# Young's modulus, transverse speed of sound and density for a set of crystals of space group Fm-3m

Using r2SCAN as implemented in the unnamed code, the Young's modulus, transverse speed of sound and density of 9 crystals of space group Fm-3m were calculated. The results are shown below.

```json
[
  {"crystal": "Ba2LiRuO6", "Young's modulus (GPa)": 126.6, "transverse speed of sound (km/s)": 2.851, "density (g/cm³)": 6.08},
  {"crystal": "BaLaZr2O6", "Young's modulus (GPa)": 153.0, "transverse speed of sound (km/s)": 2.999, "density (g/cm³)": 6.31},
  {"crystal": "KLaSn2O6", "Young's modulus (GPa)": 252.2, "transverse speed of sound (km/s)": 3.963, "density (g/cm³)": 6.39},
  {"crystal": "Sr2FeBiO6", "Young's modulus (GPa)": 199.7, "transverse speed of sound (km/s)": 3.424, "density (g/cm³)": 6.68},
  {"crystal": "SrNb2PbO6", "Young's modulus (GPa)": 167.7, "transverse speed of sound (km/s)": 2.928, "density (g/cm³)": 7.22},
  {"crystal": "Ba2AlOsO6", "Young's modulus (GPa)": 255.4, "transverse speed of sound (km/s)": 3.581, "density (g/cm³)": 7.88},
  {"crystal": "Ba2InOsO6", "Young's modulus (GPa)": 220.3, "transverse speed of sound (km/s)": 3.283, "density (g/cm³)": 8.03},
  {"crystal": "MnFeNi6", "Young's modulus (GPa)": 271.2, "transverse speed of sound (km/s)": 3.489, "density (g/cm³)": 8.73},
  {"crystal": "CoPt7", "Young's modulus (GPa)": 214.1, "transverse speed of sound (km/s)": 1.994, "density (g/cm³)": 19.78}
]
```

- The density is highest for CoPt7 and lowest for Ba2LiRuO6, with values of 19.78 g/cm³ and 6.08 g/cm³.
- Taken as a whole, the table shows a tendency for the density to be higher in crystals whose Young's modulus is higher.
- Ba2AlOsO6 goes against this trend. Its Young's modulus is higher than that of CoPt7, 255.4 GPa against 214.1 GPa. Yet its density is lower, 7.88 g/cm³ against 19.78 g/cm³.
- The tendency is broken again by KLaSn2O6 and SrNb2PbO6. With 252.2 GPa, the Young's modulus of KLaSn2O6 is higher than the 167.7 GPa of SrNb2PbO6, whereas its density is lower, at 6.39 g/cm³ compared with 7.22 g/cm³.

These results do not establish that every crystal listed can be made. Some of them are known only from calculations.